Crystals that contain cadmium compared by density and minimum direct gap

This covers 9 crystals that contain cadmium. The density and minimum direct gap in the table were all obtained from PBEsol calculations in the unnamed code.

```
crystal     structure  density (g/cm³)  minimum direct gap (eV)
ZnCdSe2           R3m              5.5                    0.628
Zn2CdSe2S        P3m1              5.2                    1.103
Mg2CdHg3O6       C2/m              8.4                    1.609
Mg3CdTe4        P-4m2              4.3                    1.821
CdHgS2         Pna2_1              6.3                    0.285
MgCd5Te6         P3m1              5.5                    0.857
CdSiO3            R-3              6.0                    2.615
Mg2Zn3CdO6       P3m1              6.2                    1.318
Cd4Se3S            Cm              5.5                    0.615
```

There's no clear trend linking the minimum direct gap to the density among these crystals. At the top end for minimum direct gap is CdSiO3 with 2.615 eV. At the bottom is CdHgS2 with 0.285 eV.

Compare CdHgS2 (density 6.3 g/cm³, minimum direct gap 0.285 eV) with Mg2Zn3CdO6 (density 6.2 g/cm³, minimum direct gap 1.318 eV): close in the first, clearly apart in the second. Taking the 3 crystals that contain oxygen as one group, their mean minimum direct gap is 1.847 eV, while the other crystals average 0.885 eV.